The table below gives calculated values of the mean nearest-neighbour distance, formation energy and density for 9 crystals with the cubic perovskite structure. All calculations used SevenNet-l3i5 as implemented in SevenNet.

```
crystal  mean nearest-neighbour distance (Å)  formation energy (eV/atom)  density (g/cm³)
CaFeH3                                 1.908                       −0.30             3.76
KPbBr3                                 3.231                       −1.29             3.80
SrRuS3                                 2.582                       −0.55             4.36
TiGeO3                                 2.101                       −1.93             4.79
CaSbO3                                 2.256                       −1.81             4.81
SrGeO3                                 2.089                       −2.19             6.02
LaAgO3                                 2.224                       −1.47             7.06
PbZrO3                                 2.279                       −2.38             7.71
SiPbO3                                 2.029                       −1.75             8.94
```

No clear relation between density and mean nearest-neighbour distance is apparent in this table. KPbBr3 shows the largest mean nearest-neighbour distance in the set, 3.231 Å, and CaFeH3 the smallest, 1.908 Å. CaFeH3 and KPbBr3 have nearly the same density (3.76 g/cm³ and 3.80 g/cm³) but clearly different mean nearest-neighbour distances (1.908 Å and 3.231 Å).